Table of calculated electron affinity, minimum direct gap and ionisation energy: sheets that contain germanium

Listed below are the electron affinity, minimum direct gap and ionisation energy of 9 sheets that contain germanium, as calculated with PBE in CP2K.

```
crystal    electron affinity (eV)  minimum direct gap (eV)  ionisation energy (eV)
Ge2BrN                      4.284                    1.293                   5.070
Ge2IN                       4.465                    0.987                   5.354
GaGeBiSe4                   4.917                    0.642                   5.531
GeBiSbSe4                   4.987                    1.042                   5.764
GeSnI4                      3.932                    2.394                   5.838
InGeBiSe4                   5.132                    0.883                   5.864
GeSeS                       5.862                    0.723                   5.937
CdGeI4                      4.086                    2.489                   6.193
GeSnS4                      5.608                    1.174                   6.595
```

Crystals with a larger minimum direct gap tend to have a smaller electron affinity. The tendency does not hold for GeSnS4 and GaGeBiSe4. With a minimum direct gap of 1.174 eV, GeSnS4 exceeds GaGeBiSe4 (0.642 eV), but its electron affinity, 5.608 eV, is larger than that of GaGeBiSe4, 4.917 eV.